### Calculated volume per atom, net spin moment per atom and formation energy for crystals that contain chromium

I calculated the volume per atom, net spin moment per atom and formation energy of 13 crystals that contain chromium with PBE+U in VASP 6.6.1, and the table below lists the results.

```
crystal	volume per atom (Å³)	net moment per atom (μB)	formation energy (eV/atom)
CsCrCoF7 (Cmcm)	15.88	0.00	-2.63
Rb2Nb4Cr2O13 (C2/m)	15.32	0.00	-2.74
Cr2FeF9 (Cmcm)	15.05	0.00	-2.92
Sr2CrFeO5 (Fmm2)	14.19	0.00	-2.47
Ba3MnCr2O9 (C2)	13.58	0.47	-2.57
CrSnBO5 (P3_121)	13.29	0.12	-2.02
KTaCr3O9 (Pmn2_1)	12.80	0.43	-2.36
Sr2HfCrO6 (C2/m)	12.74	0.20	-3.21
Ca3CrRuO6 (C2/c)	12.49	0.18	-2.58
Ba4CaCr5O15 (P4/m)	12.30	0.40	-2.52
V3CrO4F4 (Ama2)	11.49	0.75	-2.80
CrPdO3 (C2/c)	11.37	0.40	-1.31
LiCrSi2O6 (C2/c)	10.65	0.30	-2.93
```

On the whole, the volume per atom is smaller where the net spin moment per atom is larger. Ba3MnCr2O9 does not fit this: its net spin moment per atom is larger than that of Ca3CrRuO6 (0.47 μB against 0.18 μB), yet its volume per atom is larger (13.58 Å³ against 12.49 Å³).